## The elastic constant C13, longitudinal speed of sound, effective hole mass and elastic constant C33 of crystals of four elements

For 8 crystals of four elements, we calculated the elastic constant C13, longitudinal speed of sound, effective hole mass and elastic constant C33 with vdW-DF-C09 in SIESTA, and the results are listed in the table.

```
crystal    structure  C13 (GPa)  longitudinal speed of sound (km/s)  hole mass (mₑ)  C33 (GPa)
ScAlIn2O6         R3     111.16                                6.94            1.60     234.33
HfCdMoO6        P312      82.93                                5.38            1.14     133.20
InBSbP           R3m      34.87                                5.04            0.15     176.61
Li2VSbO6         R-3     116.42                                7.72            1.98     248.64
HfTiPb2O6     P4/mmm     107.76                                5.82            0.44     331.51
Li2ZnSnS4      I-42m      35.19                                4.76            0.57      59.18
Li2SbPO6         R-3     133.70                                7.95            2.50     235.71
ScAlBi2O6         R3     108.82                                5.54            0.96     163.88
```

A higher elastic constant C13 usually goes with a higher longitudinal speed of sound in this table. This is a tendency, and it has exceptions. The tendency does not hold everywhere. Take Li2ZnSnS4 and InBSbP: Li2ZnSnS4 has the higher elastic constant C13, 35.19 GPa against 34.87 GPa, but its longitudinal speed of sound of 4.76 km/s is lower than the 5.04 km/s of InBSbP. If we sort the table by longitudinal speed of sound, Li2SbPO6 comes out on top with 7.95 km/s and Li2ZnSnS4 at the bottom with 4.76 km/s.